### The lattice parameter c, band gap and volume per atom of crystals of space group Cmc2_1 that contain arsenic

We look at the lattice parameter c, band gap and volume per atom of 11 crystals of space group Cmc2_1 that contain arsenic. The numbers are calculated, not measured. The method is PBE, and the program is VASP 6.6.1. The mean atomic mass is not a calculated result. It follows directly from the formula.

```
crystal   c (Å)  mean atomic mass (u)  band gap (eV)  volume per atom (Å³)
LaAsO4     5.96                    46           1.88                  12.9
NiAs       5.05                    67           0.00                  14.5
Pd2As      6.70                    96           0.00                  15.9
MoAsP      5.18                    67           0.00                  16.0
Si2As2O    6.15                    44           1.23                  21.0
Al3As2P    6.55                    44           1.81                  22.6
Ge2As2O    6.35                    62           0.74                  22.8
Al2InAs3   6.81                    66           0.99                  25.3
Ga2InAs3   6.83                    80           0.00                  25.6
GaIn2As3   7.00                    87           0.00                  27.5
CdPb2As2   7.77                   135           0.39                  28.7
```

- Compare NiAs with Al2InAs3. The mean atomic mass is almost equal, 67 u against 66 u. The band gap, however, is 0.00 eV against 0.99 eV.
- Crystals with a higher mean atomic mass mostly have a smaller band gap. This is a tendency, not a strict rule.
- Compare CdPb2As2 with NiAs. The mean atomic mass of CdPb2As2 is higher, 135 u against 67 u. But the band gap of CdPb2As2 is larger, 0.39 eV against 0.00 eV.
- Split the table into two groups. The 3 crystals that contain oxygen average 1.28 eV in band gap. The rest average 0.40 eV.

Keep in mind that PBE usually underestimates band gaps relative to measurement. With PBE, calculated volumes usually exceed measured ones a little. The densities are then a little too low.